# Data on crystals that contain lead: maximum atomic spin moment and density of states near the Fermi level

For 13 crystals that contain lead, the maximum atomic spin moment and density of states near the Fermi level were calculated with PBE using the unnamed code, and the results are given below. No calculation is needed for the mean atomic mass, which follows from the formula.

| crystal | structure | max. spin moment of an atom (μB) | DOS within 0.2 eV of the Fermi level (states/eV per atom) | mean atomic mass (u) |
|---|---|---|---|---|
| BaSrRuPbO6 | I-4 | 1.3 | 0.21 | 62.9 |
| TiNbPb2O6 | P4/mmm | 0.1 | 0.25 | 65.1 |
| NbRuPb2O6 | P4/mmm | 0.7 | 0.28 | 70.4 |
| HfRuPb2O6 | P4/mmm | 1.1 | 0.30 | 79.0 |
| HfRuPb2O6 | C2/m | 1.1 | 0.31 | 79.0 |
| Sc2CuPbO6 | P-6m2 | 0.2 | 0.31 | 45.7 |
| BaRu2PbO6 | Imm2 | 1.0 | 0.41 | 64.3 |
| TiSnPb3C3 | P3m1 | 1.6 | 0.48 | 103.0 |
| SrRu2PbO6 | I-42m | 1.0 | 0.49 | 59.3 |
| FeMoPbP | Pm | 1.1 | 0.54 | 97.5 |
| ZrTi2PbO6 | P4/mmm | 0.3 | 0.63 | 49.0 |
| TiPbN2 | P-6m2 | 0.7 | 0.73 | 70.8 |
| FePb | P2_13 | 2.7 | 1.07 | 131.5 |

Of all entries, FePb has the largest maximum atomic spin moment (2.7 μB) and TiNbPb2O6 the smallest (0.1 μB). Across the table, the mean atomic mass tends to be higher in crystals whose maximum atomic spin moment is larger.

BaSrRuPbO6 and TiPbN2 go against this tendency. The maximum atomic spin moment of BaSrRuPbO6 is larger (1.3 μB against 0.7 μB), yet its mean atomic mass is lower: 62.9 u against 70.8 u. Another case runs against the trend: SrRu2PbO6 has a larger maximum atomic spin moment than TiNbPb2O6 (1.0 μB and 0.1 μB), but the mean atomic mass of SrRu2PbO6 is lower, with 59.3 u against 65.1 u. Averaged over the 9 crystals that contain oxygen, the maximum atomic spin moment is 0.8 μB. For the rest it is 1.5 μB.